Calculated band gap, mean nearest-neighbour distance and layer spacing for sheets that contain sulfur

This table gives calculated band gap, mean nearest-neighbour distance and layer spacing for 7 sheets that contain sulfur. All values come from PBE+D3 calculations that we run in CP2K.

| crystal | form | band gap (eV) | mean nearest-neighbour distance (Å) | layer spacing (Å) |
|---|---|---|---|---|
| Al2CuS4 | parallel, S over S | 0.00 | 2.26 | 12.61 |
| In2SeS | 2 layers | 1.10 | 2.61 | 8.05 |
| SnSeS | 4 layers | 0.68 | 2.67 | 6.10 |
| Sn2Se3S | 2 layers | 0.69 | 2.70 | 6.07 |
| Sb2S3 | 3 layers | 0.45 | 2.72 | 9.24 |
| Bi2S3 | 2 layers | 0.70 | 2.81 | 9.16 |
| Bi2Se2S | 2 layers | 0.54 | 2.90 | 9.50 |

The layer spacing ranges from 6.07 Å for Sn2Se3S up to 12.61 Å for Al2CuS4. As a rule, the table shows a smaller band gap for crystals whose layer spacing is larger. In2SeS does not follow this trend. Its layer spacing is larger than that of Sn2Se3S (8.05 Å against 6.07 Å), but its band gap is larger (1.10 eV against 0.69 eV).